The table lists the surface energy and mean nearest-neighbour distance of 21 films with (11-20) faces, calculated with MACE-MPA-0 in MACE 0.3.16.

\begin{tabular}{lrrrr}
\hline
crystal & crystal structure & film & surface energy (J/m²) & mean nearest-neighbour distance (Å) \\
\hline
Cd2AsCl(11-20) & P3m1 & 9.0 Å & 0.0 & 2.584 \\
Cd4HgS5(11-20) & R3m & 6.2 Å & 0.3 & 2.525 \\
AlGaInSb3(11-20) & P3m1 & 4.4 Å & 0.4 & 2.679 \\
Ga2GeTe(11-20) & R3m & 4.2 Å & 0.4 & 2.502 \\
Al2Ga2InSb5(11-20) & R3m & 6.7 Å & 0.4 & 2.674 \\
GaIn4As2P3(11-20) & R3m & 4.2 Å & 0.4 & 2.492 \\
SrZrO2(11-20) & R3m & 5.5 Å & 0.5 & 2.122 \\
Al4GaSb5(11-20) & R3m & 6.5 Å & 0.5 & 2.656 \\
FeTe(11-20) & NiAs type & 8.0 Å & 0.6 & 2.557 \\
NiCuSb2(11-20) & P-3m1 & 8.1 Å & 0.7 & 2.542 \\
KNdO2(11-20) & R-3m & 3.6 Å & 0.8 & 2.287 \\
LaYSb2(11-20) & R-3m & 9.0 Å & 0.9 & 3.076 \\
AlAgO2(11-20) & P6\_3/mmc & 7.2 Å & 1.1 & 1.913 \\
NbVN2(11-20) & P3m1 & 9.2 Å & 1.2 & 1.900 \\
AlCoCu(11-20) & P3m1 & 6.7 Å & 1.5 & 2.392 \\
VMoN2(11-20) & P6\_3/mmc & 6.9 Å & 1.9 & 2.015 \\
MoSiC2(11-20) & P3m1 & 9.3 Å & 2.1 & 1.890 \\
WN(11-20) & WC type & 5.7 Å & 2.1 & 2.058 \\
Nb2WCN2(11-20) & P3m1 & 5.9 Å & 2.2 & 2.081 \\
BN(11-20) & wurtzite & 6.4 Å & 2.8 & 1.493 \\
ZrWC2(11-20) & P-6m2 & 9.3 Å & 2.9 & 2.147 \\
\hline
\end{tabular}

A larger mean nearest-neighbour distance is mostly accompanied by a lower surface energy. LaYSb2(11-20) deviates from this trend: its mean nearest-neighbour distance (3.076 Å) exceeds that of Ga2GeTe(11-20) (2.502 Å), yet its surface energy (0.9 J/m²) is higher than that of Ga2GeTe(11-20) (0.4 J/m²).

The mean nearest-neighbour distance ranges from 1.493 Å for BN(11-20) to 3.076 Å for LaYSb2(11-20). Despite similar mean nearest-neighbour distance (2.122 Å for SrZrO2(11-20), 2.147 Å for ZrWC2(11-20)), the surface energy differs markedly: 0.5 J/m² against 2.9 J/m².